Table of maximum atomic spin moment and maximum gap near the Fermi level for point defects in crystals that contain selenium

The table below lists the maximum atomic spin moment and maximum gap near the Fermi level of 10 point defects in crystals that contain selenium. All values were calculated with HSEsol in VASP. The crystal structures were relaxed beforehand with PBEsol, a different method from the one used for the values here.

| crystal | crystal structure | defect | max. spin moment of an atom (μB) | max. gap near the Fermi level (eV) |
|---|---|---|---|---|
| Sn3Pb5Se8 | P2/m | Se-on-Pb antisite (site 3 of 3), cell of 32 atoms | 0.584 | 0.317 |
| ZnCdSeS | R3m | Zn vacancy, cell of 27 atoms | 0.231 | 1.755 |
| Ge2SeS | – | In-doped, sheet, cell of 32 atoms | 0.260 | 0.687 |
| BiSbSe3 | – | P-doped, sheet, cell of 35 atoms | 0.095 | 0.764 |
| BeSe | zinc blende | H interstitial, cell of 55 atoms | 0.244 | 1.324 |
| Pt3Se5S | – | Sb-doped, sheet, cell of 36 atoms | 0.085 | 1.456 |
| Cs2SiSe3 | C2/m | 16.7% Al | 0.151 | 2.799 |
| Y2Nb2SeSN4 | P-6m2 | 25% C | 0.314 | 0.398 |
| In2SeS | – | 11.1% Sb, sheet | 0.260 | 1.406 |
| MoSe2 | – | P-doped, sheet, cell of 36 atoms | 0.213 | 1.627 |

The largest maximum atomic spin moment in the table belongs to the Se-on-Pb antisite in Sn3Pb5Se8 (0.584 μB). The smallest maximum atomic spin moment belongs to Sb-doped Pt3Se5S (0.085 μB). As a rule, crystals with a larger maximum atomic spin moment have a smaller maximum gap near the Fermi level, though the tendency is not strict. The Zn vacancy in ZnCdSeS and P-doped BiSbSe3 show an exception. The maximum atomic spin moment is larger for the Zn vacancy in ZnCdSeS (0.231 μB, against 0.095 μB for P-doped BiSbSe3), yet the maximum gap near the Fermi level of the Zn vacancy in ZnCdSeS is larger: 1.755 eV against 0.764 eV.